# Table of minimum direct gap and formation energy for crystals of space group Cm

Listed below are 8 crystals of space group Cm with their minimum direct gap and formation energy, all calculated with r2SCAN using the unnamed code.

```
crystal     minimum direct gap (eV)  formation energy (eV/atom)
Si4GeSn2C5                    0.265                      0.2295
Ga3SbN4                       1.484                     -0.1025
AlIn2BN4                      1.028                     -0.3621
HgCdSe2                       0.184                     -0.5027
Cd3HgTeS3                     0.489                     -0.6025
B6AsN5                        1.502                     -0.6062
YAl3Ga2N6                     3.151                     -1.1943
Zn3Al2SnO8                    2.375                     -2.2483
```

A higher formation energy mostly goes with a smaller minimum direct gap in this table. Compared with HgCdSe2, Ga3SbN4 goes against the tendency. Its formation energy is higher (-0.1025 eV/atom against -0.5027 eV/atom), but its minimum direct gap is larger (1.484 eV against 0.184 eV). Of all entries, Si4GeSn2C5 has the highest formation energy (0.2295 eV/atom) and Zn3Al2SnO8 the lowest formation energy (-2.2483 eV/atom). For the 3 crystals that contain aluminium, the mean formation energy is -1.2682 eV/atom, against -0.3169 eV/atom for the rest.